This table holds calculated values of the volume per atom, effective electron mass and minimum direct gap for 13 crystals of space group Cm. The calculations were done in the unnamed code at the r2SCAN level. Unlike the other columns, the mean atomic mass needs no calculation of the crystal. The formula fixes it.

```
crystal	mean atomic mass (u)	volume per atom (Å³)	electron mass (mₑ)	minimum direct gap (eV)
MgHg5S6	101.63	25.5	0.1	0.370
Al3In5As4P4	67.41	24.9	0.1	1.143
Y4AlGaN6	44.70	15.3	0.3	2.388
ScAlIn2N4	44.70	13.9	0.2	1.728
B6AsN5	17.48	7.1	0.4	1.502
TaVMoO8	41.44	13.3	1.2	1.860
Ga3AlN4	36.52	11.1	0.2	2.898
InBN2	38.41	10.2	0.2	1.196
Cd2TeSe	107.85	31.9	0.1	0.833
LuAlGa2O6	43.74	11.8	0.4	3.136
CaCu2SnSe3S	69.36	24.8	0.2	0.759
Mg2Cd3Te3Se2	92.66	31.6	0.1	1.627
AlIn2As2P	72.91	25.5	0.1	1.131
```

For the minimum direct gap, the two extremes are LuAlGa2O6, at 3.136 eV, and MgHg5S6, at 0.370 eV. Crystals with a larger minimum direct gap mostly have a larger effective electron mass as well, although this is a tendency rather than a strict rule. Not every pair follows this. Although Mg2Cd3Te3Se2 has a larger minimum direct gap than CaCu2SnSe3S (1.627 eV against 0.759 eV), its effective electron mass is smaller (0.1 mₑ against 0.2 mₑ). Likewise, Ga3AlN4 and B6AsN5 do not follow the tendency. With 2.898 eV, the minimum direct gap of Ga3AlN4 is larger than the 1.502 eV of B6AsN5, but its effective electron mass of 0.2 mₑ is smaller than the 0.4 mₑ found for B6AsN5.